### Table of density and volume per atom for a set of crystals that contain silicon

For this screening we calculated the density and volume per atom of 8 crystals that contain silicon using SevenNet-0 as implemented in SevenNet, and the results are collected in the table. The mean atomic mass in the table is not a calculated result but follows directly from each formula.

```
crystal	structure	density (g/cm³)	volume per atom (Å³)	mean atomic mass (u)
HfSiO4	Ima2	2.94	25.47	45
Si2Sn	I4_1/amd	3.91	24.78	58
Si2GeSn	R3m	4.21	24.41	62
ScInSiGeO7	P1	4.44	12.65	34
SiGeO4	I4_1md	5.15	8.85	27
HfTi3Si4	Pm	5.79	15.57	54
Co5Si3Ge2	P4/mmm	7.60	11.46	52
W3Si5Ge	Fmm2	10.09	13.98	85
```

W3Si5Ge stands out with the highest density in the table (10.09 g/cm³), and HfSiO4 has the lowest density (2.94 g/cm³). Crystals with a larger volume per atom mostly have a lower density, though the trend is not strict. An exception to this trend shows up with W3Si5Ge and SiGeO4. Although W3Si5Ge has the larger volume per atom of the two (13.98 Å³ against 8.85 Å³), its density is higher, at 10.09 g/cm³ against 5.15 g/cm³. W3Si5Ge is the denser of the two even though it has the larger volume per atom. The reason is that its atoms are heavier on average, at 85 u against 27 u for SiGeO4. Splitting the table helps here: crystals that contain oxygen (3 of them) average 4.18 g/cm³ in density, the remaining ones 6.32 g/cm³.